### Point defects in crystals that contain molybdenum compared by distance to the site's neighbours and change in volume per atom

For 10 point defects in crystals that contain molybdenum we calculated distance to the site's neighbours and change in volume per atom with PET-OMAD-S, using UPET 0.3.1, and collected the results in the table.

\begin{tabular}{lrrrr}
\hline
crystal & crystal structure & defect & mean distance to neighbours (Å) & change in volume (\%) \\
\hline
Ta2WMo2 & I4mm & 25\% Pb & 2.869 & 3.092 \\
Mo3Si & Pm-3n & 8.33\% W & 2.825 & 0.212 \\
NbMo & CsCl type & 6.25\% Hf & 2.806 & 0.464 \\
MoAs2 & C2/m & 25\% Ta & 2.803 & 1.873 \\
TaNbAl12Mo2 & Pmmm & V-doped, cell of 32 atoms & 2.752 & -0.320 \\
Mo & bcc & 12.5\% W & 2.714 & 0.326 \\
WMoN2 & P6\_3/mmc & 25\% Sb & 2.658 & 7.652 \\
BaMoO4 & I4\_1/a & 25\% Sr & 2.647 & -3.175 \\
WMoC2 & P-3m1 & B-doped, cell of 36 atoms & 2.231 & 0.488 \\
Ti4V3MoN4 & Pmm2 & 25\% S & 2.172 & 9.886 \\
\hline
\end{tabular}

Sorting the crystals by distance to the site's neighbours leaves the changes in volume per atom without a clear trend.